Computed elastic constant C13, lattice parameter c, Debye temperature and shear modulus for crystals of space group I4/m that contain carbon

We calculated the elastic constant C13, lattice parameter c, Debye temperature and shear modulus of 7 crystals of space group I4/m that contain carbon using PET-OMat-S as implemented in UPET 0.3.1, and the results are collected in the following table.

```
crystal  C13 (GPa)  c (Å)  elastic Debye temperature (K)  shear modulus (GPa)
Zr5CN4      111.90  4.617                         640.59               141.60
Hf5CN4      118.05  4.554                         484.23               150.13
Nb4C5       120.36  4.421                         682.13               147.40
ThAl4C4      72.00  3.330                         579.21                94.35
Nb4CN4      182.11  4.284                         581.37               109.20
ThIn4C4      37.03  3.544                         291.53                40.69
V5CN4       156.94  4.102                         782.49               143.94
```

The lattice parameter c and the shear modulus tend to increase together, so that crystals whose lattice parameter c is larger mostly show a higher shear modulus. This trend does not hold for every pair, however. Of Zr5CN4 and Nb4C5, Zr5CN4 has the larger lattice parameter c (4.617 Å against 4.421 Å), yet its shear modulus (141.60 GPa) is lower than that of Nb4C5 (147.40 GPa). Among the crystals in the table, Zr5CN4 has the largest lattice parameter c (4.617 Å), whereas ThAl4C4 has the smallest (3.330 Å). A mean lattice parameter c of 4.389 Å is found for the 4 crystals that contain nitrogen, against 3.765 Å for the remaining crystals.